### Crystals that contain sulfur: computed density and mean nearest-neighbour distance

We calculated density and mean nearest-neighbour distance for 12 crystals that contain sulfur with PBE+D3(BJ) in VASP, and the results are collected in the table below. The average atomic mass needs no calculation of this kind, since the formula fixes it.

```
crystal	structure	density (g/cm³)	mean nearest-neighbour distance (Å)	mean atomic mass (u)
GaSb3Te5S	R3m	6.401	2.902	111
In8Te3Se3S2	P3m1	5.399	2.701	100
HfSnSe2S2	P-3m1	6.178	2.626	87
ZrTaW2SeS7	Pm	6.868	2.445	79
TaNb3Se4S4	P3m1	6.267	2.518	75
Mo3Te2S4	Cm	6.391	2.467	75
PtSnS4	P2/m	6.106	2.428	74
Sn3Se2S4	C2/m	5.001	2.605	71
TaWMo2S8	Pmm2	6.387	2.411	68
ZnIn2S4	P6_3mc	4.422	2.445	60
MoSnS4	P2_1/m	4.770	2.479	57
LiAlS2	P-4m2	2.219	2.311	25
```

- The highest density in the table belongs to ZrTaW2SeS7, at 6.868 g/cm³, and the lowest to LiAlS2, at 2.219 g/cm³.
- In most cases a higher mean atomic mass goes along with a higher density.
- The trend breaks for In8Te3Se3S2 and TaWMo2S8. With 100 u against 68 u, the mean atomic mass of In8Te3Se3S2 is higher, while its density of 5.399 g/cm³ is lower than the 6.387 g/cm³ of TaWMo2S8.
- For In8Te3Se3S2, the larger volume per atom (30.800 Å³, versus 17.618 Å³ for TaWMo2S8) is what makes it less dense, even though its atoms are heavier on average.
- Crystals that contain tantalum (3 of them) average 6.507 g/cm³ in density, compared with 5.210 g/cm³ for the remainder.